This table contains 13 crystals of two elements and their shear modulus and elastic constant C11, each calculated with AM05 in SIESTA 5.4.2.

| crystal | structure | shear modulus (GPa) | C11 (GPa) |
|---|---|---|---|
| SrO | rock salt | 62.2 | 183 |
| OsSi | P2_13 | 94.5 | 300 |
| Mg2Si | antifluorite | 46.4 | 122 |
| NbAs | I4_1md | 95.6 | 291 |
| Cu3Ag | Cu3Au type | 52.0 | 185 |
| InN | zinc blende | 49.1 | 157 |
| HfC | rock salt | 194.5 | 554 |
| LaS | rock salt | 43.4 | 215 |
| Ag3Au | Cu3Au type | 36.4 | 145 |
| NiSb | NiAs type | 55.9 | 191 |
| Fe3Au | Cu3Au type | 71.7 | 232 |
| CsI | CsCl type | 7.3 | 24 |
| CoSi | P2_13 | 137.0 | 431 |

In most cases, a higher shear modulus goes with a higher elastic constant C11. The tendency does not hold for SrO and LaS. The shear modulus of SrO is higher, 62.2 GPa against 43.4 GPa, but its elastic constant C11, 183 GPa, is lower than that of LaS, 215 GPa. HfC shows the highest elastic constant C11, 554 GPa, while CsI shows the lowest elastic constant C11, 24 GPa.